**Density of states near the Fermi level, change in volume per atom and distance to the site's neighbours of point defects in crystals that contain barium**

Each row of the table belongs to one of 15 point defects in crystals that contain barium and shows its density of states near the Fermi level, change in volume per atom and distance to the site's neighbours, as VASP calculates them with PBE.

\begin{tabular}{lrrrrr}
\hline
crystal & crystal structure & defect & DOS within 0.4 eV of the Fermi level (states/eV per atom) & change in volume (\%) & mean distance to neighbours (Å) \\
\hline
BaPtP & P2\_13 & S-doped, cell of 24 atoms & 0.416 & 0.41 & 2.53 \\
BaMg2Al2 & Cm & Ga-doped, cell of 30 atoms & 0.554 & -0.34 & 2.82 \\
BaTi2As2O & P4/mmm & La-doped, cell of 24 atoms & 0.626 & -3.07 & 3.81 \\
BaCaAl8 & Cmmm & Rb-doped, cell of 40 atoms & 0.285 & -0.02 & 3.51 \\
BaSrTa2O6 & P4/mmm & 4.17\% N & 0.239 & 0.01 & 2.01 \\
BaCuP & P6\_3/mmc & 12.5\% Zn & 0.270 & 0.65 & 2.46 \\
BaPt5 & P6/mmm & 25\% La, −1.5\% biaxial strain in the (0001) plane & 0.705 & -0.08 & 3.39 \\
BaIn4Si3 & P4/mmm & 16.7\% Ge & 0.485 & 1.12 & 3.00 \\
BaAl9Fe2 & P6/mmm & Ga-doped, cell of 24 atoms & 0.302 & 3.05 & 2.63 \\
Ba2Ti6O13 & C2/m & 3.85\% Cl & 0.237 & 3.28 & 2.40 \\
Cs2BaHfS4 & P-3m1 & K-doped, cell of 32 atoms & 0.809 & -1.30 & 3.14 \\
Ba2MgReO6 & Fm-3m & 16.7\% N & 0.007 & 1.33 & 2.07 \\
BaZn2 & Imma & Ca-doped, cell of 24 atoms & 0.707 & -8.64 & 3.71 \\
BaSrHfTaO6 & F-43m & Sn-doped, cell of 40 atoms & 0.182 & 0.51 & 2.08 \\
BaNiS2 & P4/nmm & 12.5\% Al & 0.521 & 1.74 & 2.37 \\
\hline
\end{tabular}

The change in volume per atom ranges from -8.64 % for Ca-doped BaZn2 to 3.28 % for Ba2Ti6O13 with 3.85% Cl. As a rule, the change in volume per atom is smaller where the density of states near the Fermi level is higher. The tendency does not hold for BaNiS2 with 12.5% Al and BaSrTa2O6 with 4.17% N. Although BaNiS2 with 12.5% Al has a higher density of states near the Fermi level (0.521 states/eV per atom against 0.239 states/eV per atom), its change in volume per atom is larger than that of BaSrTa2O6 with 4.17% N (1.74 % against 0.01 %). With 0.705 states/eV per atom and 0.707 states/eV per atom, BaPt5 with 25% La and Ca-doped BaZn2 almost match in density of states near the Fermi level, yet they reach a change in volume per atom of -0.08 % and -8.64 %.